### Results for crystals of four elements: formation energy, longitudinal speed of sound and Debye temperature

The table below lists the formation energy, longitudinal speed of sound and Debye temperature of 12 crystals of four elements, calculated with PBEsol in Quantum ESPRESSO 7.5.

| crystal | structure | formation energy (eV/atom) | longitudinal speed of sound (km/s) | elastic Debye temperature (K) |
|---|---|---|---|---|
| YSc2AlN4 | P2/m | −1.681 | 8.979 | 786.9 |
| ScAl2InO6 | P-3m1 | −2.858 | 8.267 | 676.8 |
| Ba2TiMnO6 | Fm-3m | −2.764 | 7.189 | 607.3 |
| CaAlSiH | P3m1 | −0.435 | 6.832 | 534.2 |
| ZrHf2SnO8 | Pmmm | −3.075 | 6.663 | 511.4 |
| Sr2InSbO6 | P4/mmm | −2.137 | 5.998 | 440.5 |
| Sc2TaNbO8 | C222 | −3.204 | 6.763 | 435.4 |
| GaBSbAs | R3m | 0.075 | 5.321 | 386.8 |
| SrCaPd4P4 | Cmmm | −0.903 | 5.400 | 371.1 |
| Y2HfGeO7 | Cm | −3.130 | 5.496 | 363.6 |
| Zn2HgSe2S | Imm2 | −0.515 | 3.916 | 226.6 |
| ZnCd2HgS4 | P-4m2 | −0.549 | 4.085 | 222.2 |

In general, the Debye temperature is higher where the longitudinal speed of sound is higher. A counterexample is provided by Y2HfGeO7 and GaBSbAs. The former has the higher longitudinal speed of sound, 5.496 km/s as opposed to 5.321 km/s, but the lower Debye temperature, 363.6 K as opposed to 386.8 K. Of all crystals listed, YSc2AlN4 shows the highest Debye temperature (786.9 K). At the other end of the range stands ZnCd2HgS4, with 222.2 K.